Table of formation energy and volume per atom for crystals of the CsCl type

For 13 crystals of the CsCl type, formation energy and volume per atom were calculated with MS2 in GPAW and are tabulated below.

```
crystal  formation energy (eV/atom)  volume per atom (Å³)
AlNi                         -0.618                 11.74
CuPt                         -0.083                 13.13
FeW                           0.094                 13.35
AlIr                         -0.913                 13.37
AlPd                         -0.894                 14.20
LiAg                         -0.151                 15.25
TaRu                         -0.276                 15.52
TiMo                          0.005                 15.62
TaMo                         -0.188                 16.37
NbMo                         -0.132                 16.48
HfRu                         -0.825                 16.59
HfMo                          0.045                 17.80
MgAg                         -0.232                 17.85
```

The largest volume per atom belongs to MgAg (17.85 Å³), the smallest to AlNi (11.74 Å³). No clear link between the volume per atom and the formation energy appears here. The 3 crystals that contain aluminium have a mean volume per atom of 13.10 Å³, the others one of 15.80 Å³. Although CuPt and AlIr nearly match in volume per atom (13.13 Å³ against 13.37 Å³), their formation energies are clearly apart, -0.083 eV/atom against -0.913 eV/atom.